**Data memo: maximum zone-centre phonon frequency without LO shift, shear modulus and longitudinal speed of sound of crystals that contain zinc**

The table lists the maximum zone-centre phonon frequency without LO shift, shear modulus and longitudinal speed of sound of 16 crystals that contain zinc, calculated with PBEsol in VASP 6.6.1.

| crystal | structure | max. phonon at Γ, no LO shift (cm⁻¹) | shear modulus (GPa) | longitudinal speed of sound (km/s) |
|---|---|---|---|---|
| ErZn | CsCl type | 141.77 | 34.3 | 3.356 |
| Zn4Te3Se | Pmm2 | 207.18 | 24.9 | 3.907 |
| Zn2TeSe | R3m | 212.43 | 25.7 | 4.039 |
| YZnPt | I4mm | 217.54 | 29.6 | 3.831 |
| Mg3Zn2Se5 | I4/mmm | 256.30 | 43.5 | 5.026 |
| Zn3Se2S | I-4m2 | 294.83 | 30.0 | 4.673 |
| Zn2Hg2TeS3 | P3m1 | 315.84 | 17.1 | 3.527 |
| Mg3Zn2CdSe6 | P3m1 | 323.54 | 17.5 | 4.194 |
| Sr3ZnO4 | Pm-3m | 354.12 | 60.3 | 5.870 |
| Zn3CdO4 | I-42m | 519.56 | 31.8 | 5.402 |
| MgZn4CdO6 | P2/m | 534.27 | 63.4 | 6.221 |
| Mg2Zn3O5 | Imm2 | 576.79 | 41.5 | 6.470 |
| ZnSnN2 | P3m1 | 617.04 | 60.1 | 5.829 |
| ZnCd2N2 | I4/mmm | 651.25 | 28.5 | 4.511 |
| ZnCdSnO4 | Pmma | 669.22 | 50.2 | 5.666 |
| ZnSiN2 | P3m1 | 999.57 | 94.5 | 8.006 |

The shear modulus is highest for ZnSiN2, at 94.5 GPa, and lowest for Zn2Hg2TeS3, at 17.1 GPa. Sorting by shear modulus shows a tendency: a higher shear modulus is usually paired with a higher longitudinal speed of sound.

One exception is ErZn against Mg3Zn2CdSe6: ErZn has the higher shear modulus (34.3 GPa against 17.5 GPa), yet its longitudinal speed of sound is lower (3.356 km/s against 4.194 km/s). The 3 crystals that contain nitrogen have a mean shear modulus of 61.0 GPa. The others average 36.1 GPa.